This section reports calculated maximum atomic spin moment and gap between filled and empty levels for 9 point defects in crystals that contain nitrogen. All values were obtained with HSE06@PBE as implemented in GPAW. The atomic positions and cell parameters were fixed at the result of a preceding relaxation with PBEsol.

```json
[
  {"crystal": "BN", "crystal structure": "–", "defect": "Sn-doped, sheet, cell of 32 atoms", "max. spin moment of an atom (μB)": 0.192, "gap between filled and empty levels (eV)": 1.50},
  {"crystal": "LaN3O6", "crystal structure": "R3m", "defect": "16.7% C", "max. spin moment of an atom (μB)": 0.208, "gap between filled and empty levels (eV)": 2.77},
  {"crystal": "Si2GeN4", "crystal structure": "P2_1/m", "defect": "Se-doped, cell of 28 atoms", "max. spin moment of an atom (μB)": 0.186, "gap between filled and empty levels (eV)": 0.88},
  {"crystal": "ZnCdC4S4N4", "crystal structure": "I-4", "defect": "N vacancy, cell of 27 atoms", "max. spin moment of an atom (μB)": 0.225, "gap between filled and empty levels (eV)": 1.91},
  {"crystal": "Si2N2O", "crystal structure": "Cmc2_1", "defect": "P-doped, cell of 30 atoms", "max. spin moment of an atom (μB)": 0.295, "gap between filled and empty levels (eV)": 2.18},
  {"crystal": "Ca2BrN", "crystal structure": "R-3m", "defect": "Br interstitial, +2.25% biaxial strain in the (0001) plane, cell of 29 atoms", "max. spin moment of an atom (μB)": 0.250, "gap between filled and empty levels (eV)": 2.66},
  {"crystal": "GaAl3N4", "crystal structure": "P-43m", "defect": "Ga vacancy, cell of 31 atoms", "max. spin moment of an atom (μB)": 0.223, "gap between filled and empty levels (eV)": 1.17},
  {"crystal": "B3P2N", "crystal structure": "Cmc2_1", "defect": "O-doped, cell of 48 atoms", "max. spin moment of an atom (μB)": 0.107, "gap between filled and empty levels (eV)": 0.87},
  {"crystal": "NaLiAsPN4", "crystal structure": "I-4", "defect": "O-doped, cell of 32 atoms", "max. spin moment of an atom (μB)": 0.210, "gap between filled and empty levels (eV)": 1.50}
]
```

The largest gap between filled and empty levels in the table belongs to LaN3O6 with 16.7% C (2.77 eV), the smallest to O-doped B3P2N (0.87 eV). As a rule, the crystals whose maximum atomic spin moment is larger are also those whose gap between filled and empty levels is larger. The tendency is not without exceptions. Not every pair follows the trend, however. The N vacancy in ZnCdC4S4N4 has a larger maximum atomic spin moment than LaN3O6 with 16.7% C, with 0.225 μB compared with 0.208 μB, but its gap between filled and empty levels of 1.91 eV is smaller than the 2.77 eV of LaN3O6 with 16.7% C. LaN3O6 with 16.7% C and O-doped NaLiAsPN4 differ little in maximum atomic spin moment, with 0.208 μB and 0.210 μB respectively, but considerably in gap between filled and empty levels, with 2.77 eV and 1.50 eV.